Calculated mean nearest-neighbour distance and minimum direct gap across crystals that contain germanium

We run VASP with SCAN on 12 crystals that contain germanium and report their calculated mean nearest-neighbour distance and minimum direct gap in the table.

```
crystal              structure  mean nearest-neighbour distance (Å)  minimum direct gap (eV)
SiGeN2O                     Cm                                1.698                      4.5
SiGe7                     P3m1                                2.438                      0.2
Ge3N4                    I-43d                                1.845                      2.3
SiGeSn2Se4S4                C2                                2.266                      2.2
SiGeO4                   F-43m                                1.619                      5.0
GeC3                     P-4m2                                1.725                      1.8
GeS                        R3m                                2.538                      0.5
TiGeO3        cubic perovskite                                2.087                      2.4
SiGe3                     P3m1                                2.422                      0.3
HfSiGeO6                    P2                                1.691                      5.1
SiGe               zinc blende                                2.402                      2.1
ZrGeO4                    Cmmm                                1.941                      1.9
```

GeS shows the largest mean nearest-neighbour distance in the table (2.538 Å), while SiGeO4 shows the smallest (1.619 Å). A larger minimum direct gap tends to go with a smaller mean nearest-neighbour distance in this set. SiGeSn2Se4S4 and GeC3 run against this tendency: SiGeSn2Se4S4 has the larger minimum direct gap of the two (2.2 eV against 1.8 eV), yet its mean nearest-neighbour distance, 2.266 Å, is larger than that of GeC3, 1.725 Å.

Whether all of these crystals can be made lies beyond what such calculations show, and some are known only on paper.